For 8 crystals of space group R-3m, the net spin moment per atom and formation energy were calculated with PBE, using VASP 6.6.1, and the results are collected in the table.

```
crystal,net moment per atom (μB),formation energy (eV/atom)
Ni3SnPb,0.000,-0.057
Y4MnFe2B6,0.000,-0.419
Zr2TiAl,0.000,-0.171
Ca8ZnCuO10,0.050,-2.505
Cs4Ni6AuPb2,0.287,0.300
CeY,0.445,0.097
Mn4Co11Si5,1.189,-0.408
Eu2SeS,3.488,-2.108
```

Between the formation energy and the net spin moment per atom, no consistent trend can be seen here.